# Table of degrees of spin polarisation near the Fermi level for crystals of space group Pm-3m

Listed below are 10 crystals of space group Pm-3m with their degrees of spin polarisation near the Fermi level. The values were calculated in FLEUR at the PW91 level. All crystals were taken in structures that had already been relaxed with PBEsol. Unlike the other columns, the mean atomic mass followed directly from the chemical formula.

```
crystal  degree of spin polarisation (%)  mean atomic mass (u)
Mn3ZnN                             17.91                 48.84
CdNi3O4                            26.28                 44.06
Cr3GaP                             27.31                 51.34
Mn3GaN                             28.70                 49.71
Mn3ZnC                             28.75                 48.44
Fe4N                               36.35                 47.48
Mn3GaC                             39.65                 49.31
ZnFe3C                             68.35                 48.99
Co4N                               78.41                 49.95
CdCo3O4                            82.57                 44.15
```

The mean atomic masses did not follow the degrees of spin polarisation near the Fermi level in any clear way.